This file holds band gap and formation energy for 11 crystals of space group R-3m. The values come from r2SCAN+D3(BJ) calculations run in VASP 6.6.1. Note on mean atomic mass: it is derived from the formula alone.

```
crystal   band gap (eV)  formation energy (eV/atom)  mean atomic mass (u)
MgCl2             6.479                     -2.2073                  31.7
LiAgCl2           3.134                     -1.3697                  46.4
Al2TeSe2          0.000                     -0.7325                  67.9
LiAuCl2           1.248                     -0.9713                  68.7
PdPt3S8           0.560                     -0.4484                  79.0
TlAgO2            0.000                     -0.5924                  86.1
Sc2GeTe4          0.000                     -0.3589                  96.1
As4Te3            0.000                      0.0459                  97.5
PtSeS             0.309                     -0.4547                 102.0
Sb4Se3            0.000                     -0.1873                 103.4
Sb2TeSe2          0.500                     -0.1983                 105.8
```

Of the crystals listed, 3 contain chlorine. On average their band gap is 3.620 eV. The other crystals average 0.171 eV. As a rule of thumb, a higher formation energy comes with a smaller band gap in this table. Some crystals do not follow it. One exception is Sb2TeSe2. It has a higher formation energy than Al2TeSe2 (-0.1983 eV/atom against -0.7325 eV/atom), but its band gap is larger (0.500 eV against 0.000 eV).